Listed below are 8 crystals that contain zinc together with their elastic constant C12, Debye temperature, maximum zone-centre phonon frequency without LO shift and elastic constant C11. All values were calculated with Stillinger-Weber using LAMMPS 22 Jul 2025.

```
crystal             C12 (GPa)  elastic Debye temperature (K)  max. phonon at Γ, no LO shift (cm⁻¹)  C11 (GPa)
ZnCd2HgSe4 (P-4m2)         31                            229                                   307       98.6
Zn3Te2Se (I-4m2)           43                            248                                   308      108.9
Zn2CdHgS4 (P-42m)          68                            270                                   445      110.4
Zn8Se3S5 (P3m1)            64                            313                                   463      123.5
ZnCdHgS3 (P3m1)            53                            285                                   444      127.5
Zn3Hg2S5 (R3m)             67                            263                                   455      130.0
Zn5Te2Se2S (R3m)           73                            299                                   417      154.7
Zn5TeS4 (R3m)              94                            336                                   453      185.9
```

A tendency can be seen for the Debye temperature to be higher in crystals whose elastic constant C11 is higher. An exception is found for Zn3Hg2S5 and Zn8Se3S5: the elastic constant C11 of Zn3Hg2S5 is higher (130.0 GPa against 123.5 GPa), yet its Debye temperature is lower (263 K against 313 K). A mean Debye temperature of 262 K is found for the 4 crystals that contain mercury, compared with 299 K for the rest. For Zn5TeS4, a Debye temperature of 336 K is calculated, which is the highest in the table. The lowest Debye temperature is that of ZnCd2HgSe4, 229 K.